For 13 crystals of space group I4_1/a, we calculated the elastic constant C11 and lattice parameter a with PET-OMAD-S, running UPET. Here is what came out. Unlike the other columns, the mean atomic mass comes straight from the formula rather than from the calculations.

\begin{tabular}{lrrr}
\hline
crystal & C11 (GPa) & mean atomic mass (u) & a (Å) \\
\hline
KTcO4 & 33 & 33.35 & 5.6578 \\
NaReO4 & 47 & 45.53 & 5.3979 \\
WPbS4 & 63 & 86.55 & 6.1813 \\
BaWO4 & 94 & 64.19 & 5.6197 \\
WAsSe4 & 106 & 95.77 & 6.3895 \\
MoPbO4 & 107 & 61.19 & 5.4298 \\
SrWO4 & 117 & 55.91 & 5.4090 \\
CaWO4 & 143 & 47.99 & 5.2248 \\
BiSbO4 & 190 & 65.79 & 5.3328 \\
VAlO4 & 312 & 23.65 & 4.4655 \\
GeSnO4 & 365 & 42.56 & 4.8263 \\
VPO4 & 373 & 24.32 & 4.5411 \\
ZrHfO4 & 458 & 55.62 & 5.0479 \\
\hline
\end{tabular}

On the whole, the lattice parameter a goes down as the elastic constant C11 goes up, although some crystals may not fit the trend. The trend does not hold for WAsSe4 compared with NaReO4. With 106 GPa against 47 GPa, WAsSe4 has the higher elastic constant C11, but its lattice parameter a of 6.3895 Å is larger than that of NaReO4, which is 5.3979 Å.

A further exception is ZrHfO4 compared with VAlO4. Although the elastic constant C11 of ZrHfO4 is higher (458 GPa versus 312 GPa), its lattice parameter a is larger (5.0479 Å versus 4.4655 Å). At the top end of the elastic constant C11 column is ZrHfO4 (458 GPa), and at the bottom end is KTcO4 (33 GPa).